We calculated the net spin moments per atom of 15 crystals of the Cu3Au type with r2SCAN, using VASP 6.6.1. The results are collected in the table. All structures come from a preceding relaxation carried out with PBE. Mind that the mean atomic mass is not calculated here. It is fixed by the chemical formula.

```
crystal  mean atomic mass (u)  net moment per atom (μB)
NiPt3                     161                      0.00
VPt3                      159                      0.34
CoAg3                      96                      0.45
Ni3Pd                      71                      0.69
Ni3Pt                      93                      0.71
Ti3Ag                      63                      0.83
FeIr3                     158                      0.95
FePd3                      94                      1.10
FePt3                     160                      1.19
FeNi3                      58                      1.31
Co3Ru                      69                      1.74
FeCo3                      58                      2.04
Mn3Ni                      56                      2.17
Fe3Ni                      57                      2.28
Fe3Pt                      91                      2.32
```

On the whole, a higher mean atomic mass goes together with a smaller net spin moment per atom in this table. The tendency does not hold for FePt3 and Ni3Pd. With 160 u against 71 u, FePt3 has the higher mean atomic mass, but with 1.19 μB against 0.69 μB, its net spin moment per atom is larger.

Averaged over the 7 crystals that contain iron, the net spin moment per atom is 1.60 μB. The remaining crystals give a mean of 0.87 μB. Going down a group in the series FeNi3 1.31 μB, FePd3 1.10 μB, FePt3 1.19 μB, the net spin moment per atom does not change in one direction throughout.